# Lattice parameter a and Young's modulus computed for a set of crystals of the Cu3Au type that contain yttrium

The values of lattice parameter a and Young's modulus shown here for 7 crystals of the Cu3Au type that contain yttrium were obtained from calculations with PET-OMAD-S, run in UPET.

| crystal | a (Å) | Young's modulus (GPa) |
|---|---|---|
| La3Y | 5.104 | 16 |
| LaY3 | 5.035 | 38 |
| YPb3 | 4.809 | 25 |
| YSn3 | 4.646 | 26 |
| YIn3 | 4.563 | 76 |
| YPt3 | 4.060 | 204 |
| YPd3 | 4.056 | 151 |

The highest Young's modulus in the table belongs to YPt3 (204 GPa), the lowest to La3Y (16 GPa). On the whole, Young's modulus and lattice parameter a move in opposite directions here: where the Young's modulus is higher, the lattice parameter a is mostly smaller. The tendency does not hold for LaY3 and YPb3. Although the Young's modulus of LaY3 is higher (38 GPa compared with 25 GPa), its lattice parameter a of 5.035 Å is larger than the 4.809 Å of YPb3.